For 13 crystals that contain gold, Poisson's ratio, density and Young's modulus were calculated with SevenNet-l3i5, using SevenNet 0.13.0. The results are collected below. The mean atomic mass is not a calculated result. It follows from the chemical formula.

| crystal | structure | mean atomic mass (u) | Poisson's ratio | density (g/cm³) | Young's modulus (GPa) |
|---|---|---|---|---|---|
| FeCoAuPd | Pmmm | 104.54 | 0.366 | 12.188 | 150.61 |
| Ni3Au | R-3m | 93.26 | 0.356 | 11.767 | 147.67 |
| LiTa2AuO6 | R3 | 66.18 | 0.307 | 9.167 | 137.08 |
| Li2Al3AuO6 | C2/m | 32.32 | 0.348 | 5.091 | 128.98 |
| LaAuO3 | cubic perovskite | 76.78 | 0.407 | 8.883 | 118.28 |
| Sr2LiAuO4 | P4/mmm | 55.39 | 0.265 | 6.362 | 110.24 |
| Ni3AuSn4 | P2/m | 105.99 | 0.383 | 9.345 | 72.53 |
| Cu5AuSn6 | P-3m1 | 102.25 | 0.385 | 8.490 | 51.08 |
| Cu5AuSn2 | Pmm2 | 94.02 | 0.428 | 10.110 | 43.60 |
| ZnAlAu | half-Heusler | 96.44 | 0.452 | 8.486 | 24.41 |
| NiAuSn8 | C222 | 120.53 | 0.415 | 8.072 | 23.49 |
| TlAu7O4 | C2/m | 137.26 | 0.438 | 11.974 | 21.11 |
| MgAu4Ge | P-6m2 | 147.47 | 0.475 | 13.471 | 15.14 |

In general, the Young's modulus decreases as the Poisson's ratio increases, though not in every case. The trend does not always hold. FeCoAuPd has a higher Poisson's ratio than Sr2LiAuO4 (0.366 against 0.265), yet its Young's modulus is higher: 150.61 GPa compared with 110.24 GPa. For LaAuO3 the Poisson's ratio is 0.407, for NiAuSn8 it is 0.415, almost the same. The Young's modulus, by contrast, is 118.28 GPa for LaAuO3 and 23.49 GPa for NiAuSn8. Crystals that contain lithium, 3 in number, average 0.307 in Poisson's ratio, compared with 0.410 for the rest. No crystal in the table exceeds the Poisson's ratio of MgAu4Ge, 0.475, and none falls below that of Sr2LiAuO4, 0.265.